Here are 11 crystals of space group P3m1. For each I give the band gap and volume per atom as I calculated them at the r2SCAN+rVV10 level with the unnamed code.

\begin{tabular}{lrr}
\hline
crystal & band gap (eV) & volume per atom (Å³) \\
\hline
GeSn3C2 & 0.00 & 20.1 \\
Ge5C7 & 0.00 & 11.3 \\
Ti2WTe2Se2S2 & 0.00 & 22.8 \\
GaInP2 & 1.06 & 22.7 \\
HgPbSe2 & 0.69 & 33.5 \\
CdSiP2 & 0.00 & 21.5 \\
SrSiP2 & 0.00 & 26.1 \\
TiSi5C6 & 1.16 & 10.7 \\
HgPbS2 & 0.99 & 29.8 \\
PbCl2 & 3.12 & 30.3 \\
HgPbTe2 & 0.59 & 40.1 \\
\hline
\end{tabular}

There is no pattern I can make out linking volume per atom to band gap for these crystals. The band gap of HgPbS2 is 0.99 eV and that of PbCl2 is 3.12 eV, even though their volumes per atom are nearly equal (29.8 Å³ and 30.3 Å³). If I take only the 4 crystals that contain lead, the band gap averages 1.35 eV. The others average 0.32 eV.